### A table of crystals of space group P6_3/mmc that contain oxygen with their density and volume per atom

For this exercise, the density and volume per atom of 7 crystals of space group P6_3/mmc that contain oxygen were calculated with LDA, using ABINIT, and collected in the table below. We obtained the mean atomic mass from the formula of each crystal, not from the calculations.

| crystal | density (g/cm³) | volume per atom (Å³) | mean atomic mass (u) |
|---|---|---|---|
| BaO | 5.38 | 23.644 | 77 |
| InAgO2 | 7.50 | 14.100 | 64 |
| YAgO2 | 6.07 | 15.647 | 57 |
| GaAgO2 | 7.59 | 11.466 | 52 |
| CoAgO2 | 7.99 | 10.327 | 50 |
| AlAgO2 | 6.57 | 10.543 | 42 |
| LiYO2 | 3.69 | 14.373 | 32 |

The largest volume per atom in the table belonged to BaO, at 23.644 Å³, while CoAgO2 had the smallest volume per atom, at 10.327 Å³. Crystals with a higher density mostly had a smaller volume per atom, though the tendency was not strict.

For BaO compared with LiYO2, the tendency was reversed. The density was 5.38 g/cm³ against 3.69 g/cm³, while the volume per atom was 23.644 Å³ against 14.373 Å³, so BaO had the higher density and still the larger volume per atom. The larger volume per atom of BaO would have lowered its density, yet it was denser than LiYO2. This was because the atoms of BaO were heavier on average, at 77 u against 32 u. Mean atomic mass divided by volume per atom gives the density, so the mass difference decided it. With only one element exchanged for its heavier group partner at each step, the volume per atom went up every time: AlAgO2 10.543 Å³, GaAgO2 11.466 Å³, InAgO2 14.100 Å³.